Calculated mean nearest-neighbour distance and density for crystals of two elements

For 10 crystals of two elements, the mean nearest-neighbour distance and density were calculated with PBEsol using Quantum ESPRESSO. The values are given below. No calculation is needed for the mean atomic mass, which is fixed by the formula of each crystal.

| crystal | structure | mean nearest-neighbour distance (Å) | mean atomic mass (u) | density (g/cm³) |
|---|---|---|---|---|
| Au2Pt | P6_3/mmc | 2.6755 | 196 | 19.67 |
| InCu | P4/nmm | 2.6356 | 89 | 8.51 |
| MgBr2 | P6_3/mmc | 2.5816 | 61 | 3.28 |
| NiIr | P4/mmm | 2.5684 | 125 | 16.96 |
| NbP2 | C2/m | 2.4480 | 52 | 5.49 |
| Ir2N | antifluorite | 2.2970 | 133 | 17.73 |
| Co9S8 | Fm-3m | 2.1118 | 46 | 5.84 |
| Ti2C | I4_1/amd | 2.0835 | 36 | 4.58 |
| Nb2O5 | Cmcm | 1.8718 | 38 | 4.51 |
| SiC3 | R3m | 1.6385 | 16 | 3.31 |

On the whole, mean nearest-neighbour distance increases along with mean atomic mass: where the mean atomic mass is higher, the mean nearest-neighbour distance is usually larger too. Exceptions exist, such as Ir2N compared with MgBr2. The mean atomic mass of Ir2N (133 u) is higher than that of MgBr2 (61 u), but its mean nearest-neighbour distance (2.2970 Å) is smaller than 2.5816 Å. Of all entries, Au2Pt has the largest mean nearest-neighbour distance, at 2.6755 Å, while SiC3 has the smallest mean nearest-neighbour distance, at 1.6385 Å.